The table lists the net spin moments per atom of 14 crystals that contain iron, calculated with PBEsol in CP2K 2026.2. The geometries come from an earlier relaxation with r2SCAN. The mean atomic mass follows directly from the formula.

| crystal | structure | net moment per atom (μB) | mean atomic mass (u) |
|---|---|---|---|
| Fe3B | Pnma | 1.63 | 44.6 |
| Al4FeOs | Pmc2_1 | 0.07 | 59.0 |
| FeF2 | rutile | 0.00 | 31.3 |
| AlFeCo2 | Heusler | 1.25 | 50.2 |
| Fe7Ru | Fm-3m | 2.33 | 61.5 |
| Sr4Fe4O11 | Cmmm | 0.83 | 39.5 |
| CsFeS2 | Immm | 0.00 | 63.2 |
| FeSbO2F2 | C2/c | 0.00 | 41.3 |
| Fe2Ni9Pt | Cmmm | 0.99 | 69.6 |
| NbFeO4 | P2/c | 0.83 | 35.5 |
| FeCo | CsCl type | 2.30 | 57.4 |
| Al8FeRuOs2 | Pm | 0.08 | 62.8 |
| Na4FeO3 | Cc | 0.50 | 24.5 |
| LiHf2FeO6 | Amm2 | 0.50 | 51.6 |

The mean atomic mass does not follow the net spin moment per atom in any clear way here.

Whether every crystal here can be made is not shown by such calculations, and some exist only on paper.